Listed below are the maximum atomic spin moment, defect formation energy and density of states near the Fermi level of 12 point defects in crystals that contain iron, as calculated with PBEsol in VASP 6.6.1.

\begin{tabular}{lrrrrr}
\hline
crystal & crystal structure & defect & max. spin moment of an atom (μB) & defect formation energy (eV) & DOS within 0.4 eV of the Fermi level (states/eV per atom) \\
\hline
Li2FeCl4 & Cmmm & Cl-on-Li antisite, cell of 28 atoms & 3.681 & 3.928 & 0.4 \\
FeNi2Pd & P4/mmm & Ni-on-Pd antisite, cell of 32 atoms & 3.010 & 0.035 & 0.9 \\
Fe4Co3Rh & P4/mmm & Rh vacancy, cell of 31 atoms & 2.829 & 1.426 & 0.8 \\
Cr2FeS4 & spinel & Fe-on-Cr antisite, cell of 28 atoms & 2.757 & 0.831 & 0.6 \\
FeCo2Pt & Pmmm & Fe-on-Pt antisite, cell of 32 atoms & 2.708 & 0.381 & 1.1 \\
FeCoNi & I4mm & Co vacancy, cell of 26 atoms & 2.554 & 1.750 & 1.1 \\
FeCo3 & P4/mmm & Co-on-Fe antisite, cell of 32 atoms & 2.465 & 0.046 & 1.2 \\
Fe7Ru & Im-3m & Ru vacancy, cell of 31 atoms & 2.462 & 1.928 & 1.0 \\
Mn3Fe5 & Im-3m & Fe vacancy (next to 8 Fe), cell of 31 atoms & 2.017 & 2.725 & 1.4 \\
Fe2O3 & R-3c & O vacancy, cell of 39 atoms & 1.980 & 3.409 & 0.8 \\
ZrFe2 & cubic Laves & Zr-on-Fe antisite, cell of 24 atoms & 1.581 & 2.327 & 1.0 \\
Fe3Mo & P6\_3/mmc & Mo-on-Fe antisite, cell of 24 atoms & 0.839 & 0.985 & 1.2 \\
\hline
\end{tabular}

The highest defect formation energy in the table belongs to the Cl-on-Li antisite in Li2FeCl4, at 3.928 eV, and the lowest to the Ni-on-Pd antisite in FeNi2Pd, at 0.035 eV. Between maximum atomic spin moment and defect formation energy there is no evident trend across the listed crystals. A close match in maximum atomic spin moment does not mean a close match in defect formation energy. The Co-on-Fe antisite in FeCo3 has 2.465 μB and the Ru vacancy in Fe7Ru 2.462 μB, yet the defect formation energy is 0.046 eV for the one and 1.928 eV for the other. A mean defect formation energy of 0.901 eV is found for the 4 crystals that contain cobalt, and one of 2.021 eV for all others.